The table lists the distance to the site's neighbours, maximum atomic spin moment and maximum gap near the Fermi level of 9 lithium-doped crystals, which we calculate with PBEsol in the unnamed code.

```
crystal    crystal structure                      defect  mean distance to neighbours (Å)  max. spin moment of an atom (μB)  max. gap near the Fermi level (eV)
La2MgMnO6                R-3  Li-doped, cell of 40 atoms                           2.0169                              2.35                               1.459
Ge3N4                 P6_3/m  Li-doped, cell of 42 atoms                           1.9015                              0.51                               1.677
SiC                     P3m1  Li-doped, cell of 70 atoms                           2.0828                              0.33                               1.145
Bi2SeO2               I4/mmm  Li-doped, cell of 25 atoms                           2.0498                              0.33                               0.862
AlN              zinc blende  Li-doped, cell of 54 atoms                           2.0520                              0.29                               2.705
InGaZnO4                 R3m  Li-doped, cell of 49 atoms                           2.0435                              0.22                               1.388
ZnAlGaO4                Imma  Li-doped, cell of 28 atoms                           1.9663                              0.10                               3.466
MgSnO3                   R-3  Li-doped, cell of 40 atoms                           2.2062                              0.10                               2.754
MgO2                    Pa-3  Li-doped, cell of 48 atoms                           2.1083                              0.06                               3.801
```

Li-doped La2MgMnO6 has the largest maximum atomic spin moment in the table, 2.35 μB, and Li-doped MgO2 has the smallest maximum atomic spin moment, 0.06 μB. Crystals with a larger maximum gap near the Fermi level mostly have a smaller maximum atomic spin moment. Li-doped La2MgMnO6 and Li-doped Bi2SeO2 go against this tendency: Li-doped La2MgMnO6 has the larger maximum gap near the Fermi level (1.459 eV against 0.862 eV), yet its maximum atomic spin moment is larger, 2.35 μB against 0.33 μB. The comparison of Li-doped Ge3N4 with Li-doped InGaZnO4 gives a further exception. Although Li-doped Ge3N4 has the larger maximum gap near the Fermi level, with 1.677 eV against 1.388 eV, its maximum atomic spin moment (0.51 μB) is larger than the value for Li-doped InGaZnO4 (0.22 μB).